**Results for crystals of three elements: effective hole mass and mean nearest-neighbour distance**

Calculated effective hole mass and mean nearest-neighbour distance are given for 10 crystals of three elements. The calculations used WC and were run in GPAW. Unlike the other columns, the mean atomic mass is obtained from the formula and not computed.

| crystal | structure | hole mass (mₑ) | mean atomic mass (u) | mean nearest-neighbour distance (Å) |
|---|---|---|---|---|
| Ga5As4P | I-4 | 0.1 | 67.9 | 2.42 |
| GaAlP2 | P-4m2 | 0.3 | 39.7 | 2.37 |
| Al4AsP3 | Amm2 | 0.3 | 34.5 | 2.38 |
| InBN2 | P3m1 | 0.4 | 38.4 | 1.70 |
| NbRhSi | half-Heusler | 0.4 | 74.6 | 2.54 |
| AlBN2 | P3m1 | 0.8 | 16.5 | 1.64 |
| ZrCoAs | half-Heusler | 1.2 | 75.0 | 2.50 |
| HfSiO4 | Cmmm | 1.7 | 45.1 | 1.85 |
| CaCo2Se4 | spinel | 1.8 | 67.7 | 2.46 |
| Cd2HgF6 | P-3m1 | 2.8 | 59.9 | 2.33 |

Sorting the crystals by mean atomic mass gives no systematic ordering of the effective hole mass. Cd2HgF6 has the largest effective hole mass in this set (2.8 mₑ). The smallest value is that of Ga5As4P (0.1 mₑ).